For 8 crystals that contain silicon, the mean nearest-neighbour distance and density were calculated with r2SCAN, using VASP 6.6.1, and are collected in the table that follows. The mean atomic mass requires no calculation of the kind described above, since it is fixed by the formula.

| crystal | structure | mean nearest-neighbour distance (Å) | density (g/cm³) | mean atomic mass (u) |
|---|---|---|---|---|
| Si9Ge7 | P3m1 | 2.39 | 3.73 | 47.6 |
| BSi2Sb | I-42d | 2.19 | 4.23 | 47.2 |
| Si3Ge4Sn | Pm | 2.42 | 4.46 | 61.7 |
| Si3Ge4Sn | Cm | 2.43 | 4.46 | 61.7 |
| Ti3Si2 | P4/mbm | 2.50 | 4.38 | 40.0 |
| Ti7NiSi8 | Pm | 2.45 | 4.45 | 38.7 |
| Co3NiSi8 | Pm-3m | 2.30 | 5.07 | 38.3 |
| Si5Ge3 | Pm | 2.37 | 3.53 | 44.8 |

In this table, the mean nearest-neighbour distance and the density show no clear relation to each other.